Calculated band gap and transverse speed of sound for crystals that contain magnesium

The table lists 8 crystals that contain magnesium. For each, it gives the band gap and transverse speed of sound. All values were calculated with vdW-DF-cx in SIESTA.

```
crystal	band gap (eV)	transverse speed of sound (km/s)
Mg3Te2Se (Immm)	0.6	2.85
MgSe (wurtzite)	2.7	2.12
Mg2Si (antifluorite)	0.3	4.87
MgCdGe2P4 (I-4)	1.2	2.90
Mg2Sn (antifluorite)	0.0	2.89
MgHgS2 (R3m)	0.8	1.65
MgTe (rock salt)	0.6	2.67
MgS (P6_3mc)	3.4	2.98
```

The transverse speed of sound and the band gap show no clear relation in this table. Among these crystals, Mg2Si has the highest transverse speed of sound. MgHgS2 has the lowest one.